# Point defects in crystals that contain germanium and their gap between filled and empty levels and maximum atomic spin moment

I calculated the gap between filled and empty levels and maximum atomic spin moment of 11 point defects in crystals that contain germanium with PBE0@PBE, running GPAW, and set out the values in the table below. The atomic positions and cell shapes are those obtained by an earlier relaxation with PBE.

```
crystal     crystal structure                        defect  gap between filled and empty levels (eV)  max. spin moment of an atom (μB)
Zr3Ge3N8                   R3  Ge vacancy, cell of 27 atoms                                     1.281                             0.238
Si2GeO6                    C2     B-doped, cell of 36 atoms                                     1.431                             0.156
GeO2                   P3_121  Ge vacancy, cell of 26 atoms                                     1.507                             0.609
Mg2SiGeN4                  Pc    Bi-doped, cell of 32 atoms                                     1.623                             0.114
Ge3N4                   I-43d  Ge vacancy, cell of 27 atoms                                     1.887                             0.259
Si2GeN4                    Pm    Sb-doped, cell of 28 atoms                                     1.939                             0.165
HfGeO4                   Cmmm  Ge vacancy, cell of 23 atoms                                     1.939                             0.604
MgGeO3                   C2/c                        25% Li                                     2.225                             0.256
Si3Ge3N8                   Pm                       6.25% C                                     2.564                             0.228
Si3GeSn2N8                 Pm                       6.25% C                                     2.812                             0.249
Si5GeN8                    Cc     C-doped, cell of 28 atoms                                     2.848                             0.238
```

I can see no clear relation between gap between filled and empty levels and maximum atomic spin moment in this table.